**Results for point defects in crystals that contain gallium: defect formation energy and maximum gap near the Fermi level**

Below are 9 point defects in crystals that contain gallium with their defect formation energy and maximum gap near the Fermi level, each calculated in Quantum ESPRESSO using PBEsol.

```
crystal,crystal structure,defect,defect formation energy (eV),max. gap near the Fermi level (eV)
GaAs,wurtzite,"F interstitial, cell of 37 atoms",-1.9,0.32
GaInP2,P3m1,"Ga-on-In antisite, cell of 36 atoms",-0.5,0.64
GaAlP2,P-4m2,"P-on-Al antisite, cell of 32 atoms",3.0,0.81
Y2ScGaN4,R3m,"Y vacancy (site 2 of 2), cell of 31 atoms",8.4,0.83
InGaZnO4,R3m,"In-on-Ga antisite, cell of 28 atoms",1.3,1.11
GaCuI4,I-4,"Ga-on-Cu antisite, cell of 30 atoms",0.4,1.46
Ga3AlN4,P-43m,"Al vacancy, cell of 31 atoms",9.3,1.66
GaN,zinc blende,"Li interstitial, cell of 33 atoms",1.8,1.72
Al2GaInO6,Cm,"Al vacancy (4-fold site), cell of 29 atoms",12.2,2.10
```

The maximum gap near the Fermi level is largest for the Al vacancy in Al2GaInO6, at 2.10 eV, and smallest for the F interstitial in GaAs, at 0.32 eV. As a rule, where the maximum gap near the Fermi level is larger, the defect formation energy is higher too. Not every pair follows the rule. The maximum gap near the Fermi level of the Ga-on-Cu antisite in GaCuI4 is larger than that of the P-on-Al antisite in GaAlP2, 1.46 eV against 0.81 eV, yet its defect formation energy, 0.4 eV, is lower than that of the P-on-Al antisite in GaAlP2, 3.0 eV. Another case: the Li interstitial in GaN shows a larger maximum gap near the Fermi level than the Y vacancy in Y2ScGaN4 does (1.72 eV and 0.83 eV), and still its defect formation energy, at 1.8 eV, is lower than the 8.4 eV of the Y vacancy in Y2ScGaN4. Crystals that contain aluminium (3 in the table) average 1.52 eV in maximum gap near the Fermi level, against 1.01 eV for the others.

The defect energies use the pure elements as the source and sink of atoms. The defects themselves are neutral.